**Data for films with (001) faces: density of states near the Fermi level, maximum atomic spin moment and work function**

The following table contains calculated values of the density of states near the Fermi level, maximum atomic spin moment and work function for 9 films with (001) faces. The calculations were carried out in GPAW with RPBE. The crystal structures had been relaxed with PBEsol before these calculations.

```
crystal                           film  DOS within 0.2 eV of the Fermi level (states/eV per atom)  max. spin moment of an atom (μB)  work function (eV)
MnS(001)       12 Å, Mn at the surface                                                       0.58                             3.940                 3.8
Mn3Cd2S5(001)  12 Å, Cd at the surface                                                       0.43                             3.893                 2.8
Co(001)         9 Å, Co at the surface                                                       1.09                             1.874                 4.5
Al2Fe5B3(001)   7 Å, Al at the surface                                                       0.63                             1.756                 3.9
Ga2Fe5B3(001)   7 Å, Ga at the surface                                                       0.65                             1.738                 4.1
Co3Ru2(001)     9 Å, Ru at the surface                                                       1.39                             1.727                 4.9
FeB(001)         7 Å, B at the surface                                                       0.78                             1.706                 4.8
Co3Cu2(001)     9 Å, Cu at the surface                                                       0.95                             1.653                 4.4
Fe5B3P2(001)     7 Å, P at the surface                                                       0.62                             1.496                 4.8
```

In this set, the maximum atomic spin moment is largest for MnS(001) and smallest for Fe5B3P2(001), with values of 3.940 μB and 1.496 μB. Crystals with a larger maximum atomic spin moment mostly have a smaller work function. Co(001) and Ga2Fe5B3(001) run against this tendency. Although Co(001) has the larger maximum atomic spin moment (1.874 μB, compared with 1.738 μB for Ga2Fe5B3(001)), its work function of 4.5 eV is larger than the 4.1 eV of Ga2Fe5B3(001). Averaged over the 4 crystals that contain boron, the maximum atomic spin moment is 1.674 μB, and averaged over the others, 2.617 μB.